I computed the bulk modulus, elastic constant C11 and lattice thermal conductivity at 300 K for 11 crystals that contain zinc with PBEsol, using VASP 6.6.1, and collect the results in the following table.

\begin{tabular}{lrrrr}
\hline
crystal & structure & bulk modulus (GPa) & C11 (GPa) & lattice thermal conductivity at 300 K (W/(m K)) \\
\hline
ZnIn2O4 & spinel & 150.0 & 212.48 & 18 \\
Zn2GaCuS4 & I-42m & 83.1 & 112.39 & 20 \\
Zn4SeS3 & P-43m & 75.4 & 102.90 & 21 \\
NaZnAs & P4/nmm & 42.7 & 101.37 & 3 \\
Zn2TeS & R3m & 59.9 & 101.14 & 9 \\
MgZnCdS3 & P3m1 & 64.3 & 96.71 & 9 \\
MgZn3Se4 & P3m1 & 60.0 & 94.62 & 11 \\
ZnCdSeS & R3m & 60.6 & 90.23 & 10 \\
Mg2Zn2CdSe5 & I-4m2 & 55.0 & 87.02 & 7 \\
Mg2Zn2TeS3 & P3m1 & 57.6 & 84.48 & 5 \\
Zn2HgTe3 & I-4m2 & 47.4 & 78.25 & 2 \\
\hline
\end{tabular}

Crystals with a higher lattice thermal conductivity at 300 K mostly have a higher elastic constant C11 as well. I note an exception in ZnCdSeS and NaZnAs: ZnCdSeS has the higher lattice thermal conductivity at 300 K (10 W/(m K), against 3 W/(m K) for NaZnAs), while its elastic constant C11 of 90.23 GPa is lower than the 101.37 GPa of NaZnAs. The elastic constant C11 is highest for ZnIn2O4, with 212.48 GPa, and lowest for Zn2HgTe3, with 78.25 GPa.